Here we consider 15 crystals that contain zirconium and report their minimum direct gaps, which were calculated at the rev-vdW-DF2 level with CP2K 2026.2. The geometries were taken from an earlier relaxation with PBEsol. The mean atomic mass simply reflects the formula of each crystal and is not a calculated result.

```
crystal,structure,mean atomic mass (u),minimum direct gap (eV)
ZrHf3O8,Amm2,62.89,4.61
ZrRuN2,R-3m,55.08,0.76
Zr3HfO8,Pmm2,48.35,4.22
ZrSiC2,P3m1,35.83,0.27
PbZrO3,P4mm,69.28,2.64
ZrTiPb2O6,I4mm,64.95,2.52
ZrPtSi,half-Heusler,104.80,1.89
BaZr2SnO6,P4/mmm,53.45,3.15
Ba2ZrTiO6,P4mm,50.97,2.45
ZrHf2SiO8,I-4m2,50.36,4.24
ZrSi2O6,C2,27.04,5.31
Zr4HfO10,R-3m,46.89,3.86
ZrS2,Pca2_1,51.78,1.12
Ba3ZrTi2O9,P4mm,49.53,2.06
ZrHfO4,P2_1/m,55.62,4.53
```

In terms of minimum direct gap, the table spans from ZrSiC2, at 0.27 eV, up to ZrSi2O6, at 5.31 eV. Knowing the mean atomic mass of a crystal in this set says little about its minimum direct gap.

Averaged over the 11 crystals that contain oxygen, the minimum direct gap is 3.60 eV, while the remaining crystals average 1.01 eV. A similar mean atomic mass does not guarantee a similar minimum direct gap. For ZrRuN2 and ZrHfO4, the mean atomic masses are 55.08 u and 55.62 u, while the minimum direct gaps are 0.76 eV and 4.53 eV.